### Crystals of four elements and their degree of spin polarisation near the Fermi level and maximum atomic spin moment

We used VASP with PBEsol to calculate the degree of spin polarisation near the Fermi level and maximum atomic spin moment of 7 crystals of four elements. The table shows the values. All structures were first relaxed with PBE. The mean atomic mass follows directly from the formula and was not calculated.

| crystal | degree of spin polarisation (%) | max. spin moment of an atom (μB) | mean atomic mass (u) |
|---|---|---|---|
| MnAlNiSn (F-43m) | 57.82 | 3.3 | 65 |
| ZrTiCrN3 (Imm2) | 17.00 | 2.4 | 39 |
| LaFePtGe2 (I-4m2) | 39.66 | 2.2 | 107 |
| Mn2GaCoN (P4/mmm) | 5.72 | 1.5 | 51 |
| SrCaRu2O6 (I-42m) | 31.05 | 1.2 | 43 |
| Sr2MgReO6 (Fm-3m) | 56.67 | 0.6 | 48 |
| Co3PtSi2Ge2 (Amm2) | 44.16 | 0.5 | 72 |

MnAlNiSn has the largest maximum atomic spin moment, at 3.3 μB, and Co3PtSi2Ge2 the smallest, at 0.5 μB. The maximum atomic spin moment and the mean atomic mass show no clear relation in this table.